**Computed maximum atomic spin moment and formation energy for a set of crystals that contain arsenic**

Using PBE calculations run in VASP 6.6.1, the maximum atomic spin moment and formation energy were determined for 13 crystals that contain arsenic. The results are shown below.

```
crystal,max. spin moment of an atom (μB),formation energy (eV/atom)
FeAg7As4 (C2/c),2.83,0.12
Cr3AsC (Cmcm),1.22,-0.09
CrAs2P2 (P2_1/c),2.06,-0.09
In2Ni5As (Pbam),0.00,-0.10
FeAs2P2 (C2/c),0.00,-0.13
Fe3NiAs8 (P2/m),0.54,-0.26
Nb4V2As5 (Ibam),0.00,-0.45
LiNi6AsP3 (P-6m2),0.00,-0.47
V6As3P (Cmc2_1),0.00,-0.50
Y2AlCo2As (P4mm),0.33,-0.64
SrCo2AsP (P4/mmm),0.40,-0.73
EuPdRuAs2 (P4/nmm),6.49,-0.74
LaCoAsO (P4/nmm),0.55,-1.88
```

Neither a rising nor a falling tendency of the maximum atomic spin moment with the formation energy can be made out in these data. For SrCo2AsP and EuPdRuAs2, the formation energy takes almost the same value (−0.73 eV/atom and −0.74 eV/atom), whereas the maximum atomic spin moment clearly does not (0.40 μB and 6.49 μB). These calculations do not settle whether every crystal listed can be made, and some of them have so far existed only on paper.